# Properties of zirconium vacancies: outward shift of the neighbours, defect formation energy and maximum shift of a host atom

For each of 9 zirconium vacancies, the table records the outward shift of the neighbours, defect formation energy and maximum shift of a host atom as calculated with PET-OMat-S in UPET 0.3.1.

\begin{tabular}{lrrrrr}
\hline
crystal & crystal structure & defect & mean outward shift of neighbours (Å) & defect formation energy (eV) & max. shift of a host atom (Å) \\
\hline
ZrHfO4 & Cmmm & Zr vacancy, cell of 23 atoms & 0.2 & 16.611 & 0.6 \\
ZrTiS4 & P2\_1/m & Zr vacancy, cell of 23 atoms & -0.2 & 6.066 & 1.3 \\
ZrHfCN & R3m & Zr vacancy, cell of 27 atoms & 0.1 & 4.990 & 0.1 \\
CaLi2ZrAs4 & P4mm & Zr vacancy, cell of 31 atoms & 0.0 & 4.334 & 0.1 \\
Zr3CN & R3c & Zr vacancy, cell of 29 atoms & 0.2 & 4.247 & 0.3 \\
ZrTiN2 & P4/mmm & Zr vacancy, cell of 31 atoms & 0.0 & 3.543 & 0.1 \\
Zr3InN2 & P6\_3/mmc & Zr vacancy (3-fold site), cell of 35 atoms & 0.1 & 2.435 & 0.1 \\
Zr2Al & P6\_3/mmc & Zr vacancy (11-fold site), cell of 35 atoms & -0.1 & 2.335 & 0.1 \\
ZrPd3 & Cu3Au type & Zr vacancy, cell of 31 atoms & 0.0 & -0.351 & 0.0 \\
\hline
\end{tabular}

There is a general tendency for the maximum shift of a host atom to be larger in crystals with a higher defect formation energy. One exception is the Zr vacancy in ZrHfCN: its defect formation energy of 4.990 eV is higher than the 4.247 eV of the Zr vacancy in Zr3CN, but its maximum shift of a host atom, 0.1 Å, is smaller than that of the Zr vacancy in Zr3CN, 0.3 Å. The defect formation energy ranges from -0.351 eV for the Zr vacancy in ZrPd3 to 16.611 eV for the Zr vacancy in ZrHfO4. Only neutral defects are treated, and the energies refer to atoms exchanged with the pure elements.